Using GPAW at the PBE+D3(BJ) level, we have calculated the lattice parameter a, formation energy and maximum atomic spin moment of 7 crystals of space group P3m1 that contain sulfur. The results are collected in the table below. The mean atomic mass listed in the table is obtained from the composition alone and not from the calculations.

| crystal | mean atomic mass (u) | a (Å) | formation energy (eV/atom) | max. spin moment of an atom (μB) |
|---|---|---|---|---|
| V2Mo2SeS7 | 50 | 3.162 | −0.968 | 0.72 |
| VRe3Se3S5 | 84 | 3.167 | −0.454 | 0.07 |
| TiMoTeS3 | 61 | 3.253 | −0.937 | 0.15 |
| Nb3MoSe4S4 | 68 | 3.319 | −0.961 | 0.00 |
| VWTe2SeS | 100 | 3.357 | −0.478 | 0.75 |
| VSbS4 | 50 | 3.472 | −0.512 | 1.13 |
| VSn2Se3S3 | 69 | 3.615 | −0.518 | 1.21 |

A larger lattice parameter a is, for the most part, accompanied by a larger maximum atomic spin moment. Comparing Nb3MoSe4S4 with V2Mo2SeS7 illustrates a departure from the trend. With a lattice parameter a of 3.319 Å against 3.162 Å, Nb3MoSe4S4 might be expected to follow the pattern, yet its maximum atomic spin moment of 0.00 μB is smaller than the 0.72 μB found for V2Mo2SeS7.

The lattice parameter a of V2Mo2SeS7 (3.162 Å) is very close to that of VRe3Se3S5 (3.167 Å), whereas their maximum atomic spin moments are distinctly different, at 0.72 μB and 0.07 μB respectively. The 3 crystals that contain molybdenum have a mean lattice parameter a of 3.245 Å, compared with 3.403 Å for the remainder. The largest lattice parameter a in the table belongs to VSn2Se3S3 (3.615 Å), and the smallest to V2Mo2SeS7 (3.162 Å).